The effective hole mass and effective electron mass of 9 crystals that contain zinc have been calculated with PBE, using VASP. The results are collected in the following table.

\begin{tabular}{lrrr}
\hline
crystal & structure & hole mass (mₑ) & electron mass (mₑ) \\
\hline
MgZnSi2O6 & Pmc2\_1 & 5.9 & 0.354 \\
ZnHgSiSe4 & I-4 & 0.8 & 0.150 \\
Zn3GeTeSe2S & Pm & 0.5 & 0.308 \\
Mg4Zn4Te5Se3 & Pm & 0.4 & 0.127 \\
Zn3Te2S & Cm & 0.2 & 0.103 \\
Zn2CdTe3 & Cmc2\_1 & 0.2 & 0.071 \\
ZnHgS2 & P3m1 & 0.2 & 0.062 \\
Zn2CdTeSe2 & P3m1 & 0.2 & 0.065 \\
Zn2Cd2HgTe5 & Cm & 0.1 & 0.036 \\
\hline
\end{tabular}

Crystals with a larger effective hole mass tend to have a larger effective electron mass as well. This tendency is not followed by ZnHgSiSe4 and Zn3GeTeSe2S. Although ZnHgSiSe4 has the larger effective hole mass (0.8 mₑ, compared with 0.5 mₑ for Zn3GeTeSe2S), its effective electron mass of 0.150 mₑ is smaller than the 0.308 mₑ of Zn3GeTeSe2S. The smallest effective electron mass was calculated for Zn2Cd2HgTe5 and the largest for MgZnSi2O6, with values of 0.036 mₑ and 0.354 mₑ respectively. A mean effective electron mass of 0.057 mₑ is found for the 3 crystals that contain cadmium, compared with 0.184 mₑ for the rest. Whether every one of these crystals can be made cannot be determined from such calculations. Some are known only on paper.